Calculated electron affinity, ionisation energy, minimum direct gap and mean nearest-neighbour distance for films that contain silicon

Here are 6 films that contain silicon, each with its electron affinity, ionisation energy, minimum direct gap and mean nearest-neighbour distance as calculated by PBEsol. The calculations were run in Quantum ESPRESSO.

| crystal | crystal structure | film | electron affinity (eV) | ionisation energy (eV) | minimum direct gap (eV) | mean nearest-neighbour distance (Å) |
|---|---|---|---|---|---|---|
| HfSiO4(110) | F-43m | 11.6 Å | 4.55 | 5.5 | 0.94 | 1.67 |
| Si3SeO5(110) | – | 11 Å, Se at the surface | 3.98 | 6.5 | 2.56 | 1.67 |
| In2Si2O7(110) | C2/m | 5.2 Å | 5.16 | 7.3 | 2.24 | 1.72 |
| ZnSiN2(11-20) | R3m | 9.2 Å | 4.26 | 5.5 | 1.20 | 1.76 |
| TiSiC2(11-20) | P6_3mc | 6.3 Å | 3.53 | 4.2 | 0.86 | 1.86 |
| Hf3SiO8(100) | Cmmm | 9.9 Å | 4.58 | 6.4 | 1.84 | 1.90 |

The minimum direct gap ranges from 0.86 eV for TiSiC2(11-20) up to 2.56 eV for Si3SeO5(110). As a rule of thumb, the ionisation energy follows the minimum direct gap here. A crystal whose minimum direct gap is larger mostly has an ionisation energy that is higher. One exception is Si3SeO5(110). Its minimum direct gap of 2.56 eV is larger than the 2.24 eV of In2Si2O7(110), but its ionisation energy, at 6.5 eV, is lower than that of In2Si2O7(110), at 7.3 eV.